### Table of formation energy and minimum direct gap, crystals of space group P2_1/m

This table holds formation energy and minimum direct gap for 11 crystals of space group P2_1/m, all calculated in Quantum ESPRESSO at the rev-vdW-DF2 level.

```json
[
  {"crystal": "GeBiSbTe4", "formation energy (eV/atom)": -0.1514, "minimum direct gap (eV)": 0.37},
  {"crystal": "GeSnTeSe", "formation energy (eV/atom)": -0.2218, "minimum direct gap (eV)": 0.46},
  {"crystal": "Sn2TeSe", "formation energy (eV/atom)": -0.3702, "minimum direct gap (eV)": 0.48},
  {"crystal": "Ge4TeSe3", "formation energy (eV/atom)": -0.1834, "minimum direct gap (eV)": 0.53},
  {"crystal": "HfPtSe4", "formation energy (eV/atom)": -0.8534, "minimum direct gap (eV)": 0.55},
  {"crystal": "Ge3SnSe4", "formation energy (eV/atom)": -0.2953, "minimum direct gap (eV)": 0.66},
  {"crystal": "Sn2SeS3", "formation energy (eV/atom)": -0.4583, "minimum direct gap (eV)": 0.76},
  {"crystal": "WMoTe3Se", "formation energy (eV/atom)": -0.2293, "minimum direct gap (eV)": 0.86},
  {"crystal": "GeSnS2", "formation energy (eV/atom)": -0.4842, "minimum direct gap (eV)": 1.02},
  {"crystal": "HfS2", "formation energy (eV/atom)": -1.6813, "minimum direct gap (eV)": 1.29},
  {"crystal": "Mo2SeS3", "formation energy (eV/atom)": -0.9467, "minimum direct gap (eV)": 1.33}
]
```

Minimum direct gap ranges from 0.37 eV for GeBiSbTe4 to 1.33 eV for Mo2SeS3. The table shows formation energy falling as minimum direct gap rises. Crystals with a larger minimum direct gap mostly have a lower formation energy. An exception: WMoTe3Se has a larger minimum direct gap than HfPtSe4 (0.86 eV, 0.55 eV), while its formation energy of −0.2293 eV/atom is higher than the −0.8534 eV/atom of HfPtSe4. Mean minimum direct gap: 1.10 eV for the 4 crystals that contain sulfur, 0.56 eV for the rest.